The bulk modulus and shear modulus of 13 crystals that contain mercury are shown below. They were computed with UPET at the PET-OMAD-S level.

| crystal | bulk modulus (GPa) | shear modulus (GPa) |
|---|---|---|
| GaHgSbTe (R3m) | 43 | 18 |
| MgHg4Te4Se (R3m) | 42 | 10 |
| CdHgS2 (P3m1) | 59 | 15 |
| Cu2HgPbSeS3 (Cm) | 63 | 19 |
| Hg4Te2SeS (P3m1) | 45 | 12 |
| Li2HgSiSe4 (Aem2) | 34 | 13 |
| MgHgTe2 (P-4m2) | 37 | 9 |
| Ag2HgSiTe4 (I-42m) | 45 | 14 |
| Hg6Sn2TeSe7 (Pm) | 42 | 16 |
| CdHg2SeS2 (Cmc2_1) | 56 | 14 |
| Hg2AsI (R3m) | 27 | 7 |
| ZnHg3Se4 (P-43m) | 54 | 17 |
| CdHgS2 (Cm) | 60 | 15 |

The shear modulus and the bulk modulus tend to rise together. A higher shear modulus usually goes with a higher bulk modulus. Compare GaHgSbTe and CdHg2SeS2. The shear modulus is 18 GPa for GaHgSbTe and 14 GPa for CdHg2SeS2. The bulk modulus is 43 GPa for GaHgSbTe and 56 GPa for CdHg2SeS2. So GaHgSbTe has the higher shear modulus but the lower bulk modulus. The comparison of Hg6Sn2TeSe7 with Hg4Te2SeS also runs against the tendency. The shear modulus of Hg6Sn2TeSe7 is 16 GPa, and that of Hg4Te2SeS is 12 GPa. The bulk modulus of Hg6Sn2TeSe7, however, is lower, at 42 GPa compared with 45 GPa. The bulk modulus ranges from 27 GPa for Hg2AsI to 63 GPa for Cu2HgPbSeS3.